### Results for single layers: in-plane Young's modulus and minimum direct gap

The table below lists the in-plane Young's modulus and minimum direct gap of 12 single layers, calculated with LDA in GPAW.

| crystal | in-plane Young's modulus (N/m) | minimum direct gap (eV) |
|---|---|---|
| PtS2 | 83.42 | 1.91 |
| MgO | 126.20 | 3.65 |
| Bi2Te3 | 54.33 | 1.19 |
| In2SeS | 57.19 | 1.87 |
| WSe2 | 131.20 | 1.75 |
| WTe2 | 101.34 | 1.27 |
| ZrO2 | 164.49 | 4.87 |
| SrSnI2F2 | 53.81 | 2.42 |
| MgCl2 | 35.99 | 6.04 |
| WO2 | 255.66 | 2.02 |
| CaSnI2F2 | 58.52 | 2.41 |
| SnTe | 55.14 | 0.47 |

The in-plane Young's modulus and the minimum direct gap vary here without any evident relation to each other. The 3 crystals that contain oxygen have a mean in-plane Young's modulus of 182.12 N/m, the others one of 70.10 N/m. With 255.66 N/m, the in-plane Young's modulus of WO2 is the highest in this table. The in-plane Young's modulus of MgCl2, 35.99 N/m, is the lowest.